## Computed distance to the site's neighbours and change in volume per atom for point defects in crystals that contain beryllium

For 10 point defects in crystals that contain beryllium, the distance to the site's neighbours and change in volume per atom were computed with MACE-MPA-0 in MACE 0.3.16, and the results appear in the table.

```
crystal	crystal structure	defect	mean distance to neighbours (Å)	change in volume (%)
BeTeO4	I-4	In-doped, cell of 30 atoms	2.0729	12.520
Be2Cu	cubic Laves	25% Pd	2.5336	3.630
ZnBe3Te4	R3m	Ag-doped, cell of 32 atoms	2.7138	2.717
BaBe3O4	P-62c	Cl-doped, cell of 64 atoms	2.0822	2.199
BeS	zinc blende	Bi-doped, cell of 54 atoms	2.3710	1.172
BeAuSb	P6_3mc	Hg-doped, cell of 24 atoms	2.7525	0.860
Y3BePS4	P-43m	Se-doped, cell of 36 atoms	3.0668	0.579
Be4Te3Se	P-43m	Bi-doped, cell of 32 atoms	2.4736	0.314
Zn4BeTe4Se	R3m	Al-doped, cell of 30 atoms	2.6375	-0.732
BeAg2SnS4	I-4	Ge-doped, cell of 32 atoms	2.2695	-1.759
```

Among these crystals, In-doped BeTeO4 had the largest change in volume per atom, at 12.520 %, and Ge-doped BeAg2SnS4 the smallest, at −1.759 %. No clear link between the distance to the site's neighbours and the change in volume per atom emerged from these values. The distance to the site's neighbours hardly separated In-doped BeTeO4 from Cl-doped BaBe3O4 (2.0729 Å against 2.0822 Å). The change in volume per atom did, at 12.520 % against 2.199 %.